Calculated ionisation energy and electron affinity for films with (11-20) faces

Entries: 8 films with (11-20) faces. For each, ionisation energy and electron affinity as calculated with r2SCAN (unnamed code).

| crystal | crystal structure | film | ionisation energy (eV) | electron affinity (eV) |
|---|---|---|---|---|
| GaInN2(11-20) | R-3m | 9.4 Å | 4.809 | 4.8 |
| Ga2In2AsPN2(11-20) | – | 7 Å, P at the surface | 4.829 | 4.6 |
| GaInAsN(11-20) | R3m | 7.6 Å | 5.257 | 4.5 |
| Al3As2P(11-20) | P3m1 | 8.0 Å | 5.762 | 4.2 |
| In3AsP2(11-20) | P3m1 | 10.5 Å | 5.288 | 4.0 |
| MgGaInO4(11-20) | R3m | 8.4 Å | 6.179 | 3.8 |
| LiNbO3(11-20) | R3c | 10.3 Å | 7.265 | 3.7 |
| ZnCdTe2(11-20) | P3m1 | 11.0 Å | 5.538 | 3.5 |

In most rows a higher ionisation energy goes with a smaller electron affinity. MgGaInO4(11-20) vs ZnCdTe2(11-20): the ionisation energy of MgGaInO4(11-20) is higher (6.179 eV vs 5.538 eV), its electron affinity larger (3.8 eV vs 3.5 eV). Contrary to the trend. LiNbO3(11-20) has the highest ionisation energy in the table, 7.265 eV. GaInN2(11-20) has the lowest, 4.809 eV. 3 crystals contain nitrogen. Their mean ionisation energy is 4.965 eV, against 6.006 eV for the rest.